Results for sheets that contain selenium: band gap and energy above the bulk

For 6 sheets that contain selenium, the table gives the band gap and energy above the bulk as we calculate them with PBEsol+D3, using GPAW.

```
crystal            form  band gap (eV)  energy above the bulk (J/m²)
Al2SeS         4 layers          1.345                          0.30
Ga2TeSe    single layer          1.288                          0.33
SnSe2          2 layers          0.620                          0.39
SnSeS          2 layers          0.801                          0.37
BiSbTe2Se      2 layers          0.403                          0.55
GaTlTeSe       3 layers          0.000                          0.49
```

Al2SeS gives the lowest energy above the bulk we find in this table, 0.30 J/m², while BiSbTe2Se gives the highest energy above the bulk, 0.55 J/m². As a tendency, the table pairs a larger band gap with a lower energy above the bulk. BiSbTe2Se and GaTlTeSe go against this tendency. The band gap of BiSbTe2Se is larger (0.403 eV against 0.000 eV), yet its energy above the bulk is higher (0.55 J/m² against 0.49 J/m²).